The Fermi velocity and net spin moment per atom of 11 crystals of space group R-3m were calculated with LDA, using VASP, and are given in the table.

| crystal | mean Fermi velocity (×10⁵ m/s) | net moment per atom (μB) |
|---|---|---|
| CoPd | 3.54 | 1.0 |
| CoRh | 3.79 | 0.7 |
| FeCo | 3.45 | 0.0 |
| MnNiS2 | 3.71 | 0.7 |
| NbCrN2 | 5.06 | 0.4 |
| DyY | 0.81 | 2.3 |
| Fe3Co | 3.24 | 2.1 |
| MnFe3 | 2.78 | 1.6 |
| FeW3 | 4.33 | 0.5 |
| CoRu | 4.15 | 0.0 |
| ZrCrN2 | 5.22 | 0.5 |

Net spin moment per atom tends to be smaller where Fermi velocity is higher. Compare CoRh and FeCo. CoRh has a higher Fermi velocity (3.79 ×10⁵ m/s vs 3.45 ×10⁵ m/s), but its net spin moment per atom is larger: 0.7 μB vs 0.0 μB.